### Crystals that contain sulfur: density, effective electron mass, minimum direct gap and mean nearest-neighbour distance

The table lists density, effective electron mass, minimum direct gap and mean nearest-neighbour distance for 8 crystals that contain sulfur, all computed with r2SCAN in GPAW 26.7.0.

\begin{tabular}{lrrrrr}
\hline
crystal & structure & density (g/cm³) & electron mass (mₑ) & minimum direct gap (eV) & mean nearest-neighbour distance (Å) \\
\hline
Cd4Hg2Te4SeS & C2 & 6.285 & 0.05 & 0.5 & 2.71 \\
ZnHgS2 & R3m & 6.048 & 0.11 & 0.8 & 2.39 \\
CdPbS2 & P3m1 & 5.346 & 0.42 & 2.1 & 2.61 \\
Zn2CdS3 & I-4m2 & 4.420 & 0.18 & 2.1 & 2.37 \\
NbCu3S2O2 & Cmm2 & 4.142 & 0.46 & 1.8 & 2.10 \\
CsCu3S2 & P-3m1 & 3.915 & 0.45 & 2.0 & 2.40 \\
SrS & rock salt & 3.599 & 0.42 & 3.4 & 3.02 \\
SrAl2B2S7 & R32 & 1.999 & 0.97 & 2.9 & 1.99 \\
\hline
\end{tabular}

At 0.97 mₑ, the effective electron mass of SrAl2B2S7 is the largest here. The effective electron mass of Cd4Hg2Te4SeS, 0.05 mₑ, is the smallest. Where the effective electron mass is larger, the density is mostly lower. An exception: NbCu3S2O2 has a larger effective electron mass than SrS (0.46 mₑ, 0.42 mₑ), and still its density is higher (4.142 g/cm³, 3.599 g/cm³). The 3 crystals that contain cadmium have a mean effective electron mass of 0.22 mₑ, the others 0.48 mₑ.